The band gaps shown here were calculated for 15 crystals that contain cadmium with FLEUR at the PW91 level. All structures were taken from an earlier relaxation with PBEsol. Mean atomic masses are taken from the formulas, not from the calculations.

| crystal | band gap (eV) | mean atomic mass (u) |
|---|---|---|
| Cd2AsCl (P3m1) | 0.00 | 83.80 |
| Cd3BiP (Cmme) | 0.00 | 115.44 |
| MgCdSi (I-4m2) | 0.00 | 54.93 |
| ZnCdSn2O4 (P4/mmm) | 0.00 | 59.90 |
| CdSn3O4 (Pm-3m) | 0.00 | 66.57 |
| TiCdAg2O4 (P-3m1) | 0.00 | 55.00 |
| Cd2SnPb2Te5 (R3m) | 0.00 | 139.59 |
| Cs2CdHgCl6 (Fm-3m) | 0.49 | 79.15 |
| Cd4TeSeS2 (I-42m) | 0.66 | 90.04 |
| CdPbS2 (P3m1) | 1.16 | 95.93 |
| Mg2ZnCdTe4 (Pm) | 1.29 | 92.10 |
| Mg2ZnCdSe4 (Pm) | 1.42 | 67.79 |
| CsCdCl3 (cubic perovskite) | 1.80 | 70.33 |
| Al2CdS4 (I-4) | 2.94 | 42.09 |
| Cs2MgCdBr6 (P-3m1) | 3.35 | 88.20 |

Similar mean atomic mass does not mean similar band gap: CdSn3O4 and Mg2ZnCdSe4 have mean atomic masses of 66.57 u and 67.79 u, yet band gaps of 0.00 eV and 1.42 eV. No consistent trend connects the band gaps to the mean atomic masses in this set. Splitting the table by whether the crystals contain caesium gives a mean band gap of 1.88 eV for those 3 and 0.62 eV for the others. As is usual for PW91, the calculated band gaps are likely smaller than measured ones.